The following 7 crystals that contain titanium were calculated with r2SCAN+SOC. The program was the unnamed code. The table shows their formation energy, volume per atom and density of states near the Fermi level. The column for mean atomic mass is taken from the formula alone, not from the calculations.

<table>
<tr><th>crystal</th><th>structure</th><th>mean atomic mass (u)</th><th>formation energy (eV/atom)</th><th>volume per atom (Å³)</th><th>DOS within 0.2 eV of the Fermi level (states/eV per atom)</th></tr>
<tr><td>TiPd2Sn</td><td>Heusler</td><td>94.85</td><td>-0.6116</td><td>16.5</td><td>0.580</td></tr>
<tr><td>Ti2Mo</td><td>I4/mmm</td><td>63.89</td><td>-0.0469</td><td>16.4</td><td>1.535</td></tr>
<tr><td>TiWSi4</td><td>F222</td><td>57.34</td><td>-0.3810</td><td>13.7</td><td>0.278</td></tr>
<tr><td>TiTaSi4</td><td>F222</td><td>56.86</td><td>-0.4915</td><td>14.2</td><td>0.247</td></tr>
<tr><td>TiMoSi4</td><td>F222</td><td>42.69</td><td>-0.4727</td><td>13.7</td><td>0.301</td></tr>
<tr><td>TiNbSi4</td><td>F222</td><td>42.19</td><td>-0.5321</td><td>14.3</td><td>0.246</td></tr>
<tr><td>Sc2TiN3</td><td>P-3m1</td><td>29.97</td><td>-2.1190</td><td>10.6</td><td>0.224</td></tr>
</table>

On the whole, the density of states near the Fermi level is higher where the mean atomic mass is higher. This is a tendency, not a law. Not every pair follows this. TiPd2Sn has a mean atomic mass of 94.85 u, and Ti2Mo one of 63.89 u. The density of states near the Fermi level of TiPd2Sn is lower, however, at 0.580 states/eV per atom compared with 1.535 states/eV per atom. The mean density of states near the Fermi level is 0.268 states/eV per atom among the 4 crystals that contain silicon. It is 0.780 states/eV per atom among all other entries. Among these crystals, the density of states near the Fermi level of Ti2Mo is highest, namely 1.535 states/eV per atom. That of Sc2TiN3 is lowest, namely 0.224 states/eV per atom.